### Comparison of ionisation energy and energy above the bulk across sheets that contain oxygen

For 7 sheets that contain oxygen, the ionisation energy and energy above the bulk were calculated with optB88-vdW, using CP2K, and the results are collected in the following table.

| crystal | form | ionisation energy (eV) | energy above the bulk (J/m²) |
|---|---|---|---|
| CdH2O2 | 4 layers | 4.497 | 0.61 |
| LiH2NO3 | 2 layers | 5.908 | 0.72 |
| WMoBr4O4 | single layer | 6.929 | 0.17 |
| Ti2CO2 | 2 layers | 7.010 | 0.56 |
| Bi4BrCl3O4 | single layer | 7.912 | 0.46 |
| MoO3 | 2 layers | 8.751 | 0.49 |
| Nb2O5 | 2 layers | 9.571 | 0.65 |

The highest ionisation energy in the table is found for Nb2O5, at 9.571 eV, and the lowest ionisation energy for CdH2O2, at 4.497 eV. If the crystals are sorted by energy above the bulk, the values of ionisation energy show no recognisable trend.